# Crystals that contain titanium: band gaps

Listed below are 9 crystals that contain titanium together with their band gaps, as calculated in GPAW at the SCAN level. We take the structures as relaxed with LDA, a separate method from the one behind the tabulated values. We include the mean atomic mass for comparison, but it is derived from the formula rather than from the calculations.

```
crystal               structure  band gap (eV)  mean atomic mass (u)
TiMo                       Cmmm           0.00                  71.9
Ti2NiPtSi4                   Pm           0.00                  57.7
TiTaN2                    P-6m2           0.00                  64.2
BaSrTi2O6                 Fm-3m           2.31                  41.7
SrTiO3         cubic perovskite           2.41                  36.7
LiLaTi4Pb2O12            I4/mmm           2.44                  47.2
ZrTiO4                    P-4m2           2.95                  33.8
BaSrZrTiO6                F-43m           2.99                  46.0
Sr2ZrTiO6                 Fm-3m           3.07                  41.0
```

If we separate out the 6 crystals that contain oxygen, their mean band gap comes to 2.70 eV, compared with 0.00 eV for the rest. As a general trend, a crystal with a higher mean atomic mass tends to have a smaller band gap. Compare BaSrZrTiO6 with SrTiO3. The mean atomic mass is 46.0 u for BaSrZrTiO6 and 36.7 u for SrTiO3, so BaSrZrTiO6 has the higher mean atomic mass, but its band gap is larger: 2.99 eV against 2.41 eV. Some of these crystals exist only on paper, and calculations of this kind do not show whether all of them can be made.